### Density of states near the Fermi level, work function and maximum atomic spin moment of films that contain palladium

Here we give the density of states near the Fermi level, work function and maximum atomic spin moment for 11 films that contain palladium. These are calculated values, obtained with LDA in SIESTA. The crystal structures used here had been relaxed beforehand with PBEsol.

```
crystal	crystal structure	film	DOS within 0.2 eV of the Fermi level (states/eV per atom)	work function (eV)	max. spin moment of an atom (μB)
Co4NiPd2(100)	–	10 Å, Ni at the surface	1.20	4.371	1.746
Co3Pd(100)	Imm2	6.4 Å	1.39	4.507	1.978
FePd(11-20)	R-3m	4.0 Å	1.00	4.659	3.045
Co3PdPt2O6(010)	C2/m	8.4 Å	0.62	4.687	1.448
Co4Pd3(100)	–	10 Å, Pd at the surface	1.10	4.831	1.856
MnFeNiPd(110)	Pmm2	6.4 Å	0.92	4.862	3.785
FeCo2Pd2(100)	C2/m	10.9 Å	1.09	4.968	2.893
Ni5Pd2(100)	C2/m	4.0 Å	2.16	4.971	0.836
Fe2PdPt(110)	Pmmm	8.7 Å	0.93	5.114	3.056
NiPd(10-10)	P-3m1	6.9 Å	1.79	5.313	0.814
Ni3Pd(110)	Pmmm	4.1 Å	2.04	5.377	0.738
```

Where the density of states near the Fermi level is higher, the maximum atomic spin moment is usually smaller. The trend has exceptions. FeCo2Pd2(100) has a higher density of states near the Fermi level than Co3PdPt2O6(010) (1.09 states/eV per atom against 0.62 states/eV per atom), yet its maximum atomic spin moment, 2.893 μB, is larger than that of Co3PdPt2O6(010), 1.448 μB. The 4 crystals that contain iron have a mean maximum atomic spin moment of 3.195 μB, compared with 1.345 μB for the rest. Of all the crystals in the table, MnFeNiPd(110) has the largest maximum atomic spin moment (3.785 μB) and Ni3Pd(110) has the smallest maximum atomic spin moment (0.738 μB).